For 10 crystals that contain oxygen, the densities of states near the Fermi level given below were computed with FLEUR at the LDA (VWN) level. The geometries used here were obtained from an earlier relaxation with PBE. The mean atomic mass listed in the table is derived from the composition rather than from the calculations.

```
crystal,structure,mean atomic mass (u),DOS within 0.2 eV of the Fermi level (states/eV per atom)
YAuTeO,P3m1,107.37,0.32
YAgTeO,P3m1,85.09,0.30
LaO,rock salt,77.45,0.53
BaReO3,P6_3/mmc,74.31,0.49
YCuTeO,P3m1,74.01,0.20
HfTaO4,R-3m,70.57,0.86
RuO2,rutile,44.36,0.60
NbRuO4,Cmmm,43.00,0.66
CuO,P4_2/mmc,39.77,0.56
SrCaAl2O6,P4/mmm,27.77,0.64
```

The mean atomic mass generally runs counter to the density of states near the Fermi level, being lower in crystals whose density of states near the Fermi level is higher. This tendency is not without exceptions. Although HfTaO4 has the higher density of states near the Fermi level (0.86 states/eV per atom against 0.56 states/eV per atom for CuO), its mean atomic mass of 70.57 u is higher than that of CuO, 39.77 u.

The highest density of states near the Fermi level in the table, 0.86 states/eV per atom, belongs to HfTaO4, and the lowest, 0.20 states/eV per atom, to YCuTeO. The 3 crystals that contain tellurium have a mean density of states near the Fermi level of 0.27 states/eV per atom, compared with 0.62 states/eV per atom for the remaining entries.

Whether all of these crystals can actually be made is not determined by calculations of this type, and some exist only in theory.